## Point defects in crystals that contain aluminium: substitution energy and maximum gap near the Fermi level

The table below lists the substitution energy and maximum gap near the Fermi level of 6 point defects in crystals that contain aluminium, all calculated with PBE+D3 in CP2K.

| crystal | crystal structure | defect | substitution energy (eV) | max. gap near the Fermi level (eV) |
|---|---|---|---|---|
| Al7As6P | Imm2 | Ge-doped, cell of 28 atoms | 1.6 | 0.905 |
| Al4AsP3 | Amm2 | Te-doped, −1.2% biaxial strain in the (001) plane, cell of 32 atoms | 1.2 | 1.021 |
| Al2GaAsP2 | P3m1 | Zn-doped, cell of 24 atoms | 1.1 | 1.243 |
| Al2AsP | R3m | Ga-doped, cell of 28 atoms | 0.4 | 1.492 |
| Al2Se2BrCl | Pmm2 | O-doped, −1.2% biaxial strain in the (001) plane, cell of 24 atoms | -0.9 | 1.039 |
| AlBAs2 | R3m | Zn-doped, cell of 28 atoms | -1.3 | 0.798 |

The largest maximum gap near the Fermi level in the table belongs to Ga-doped Al2AsP (1.492 eV), and the smallest to Zn-doped AlBAs2 (0.798 eV). In this table the substitution energy and the maximum gap near the Fermi level show no clear relation to each other. Each defect is neutral, and its energy is computed for atoms exchanged with the pure elements.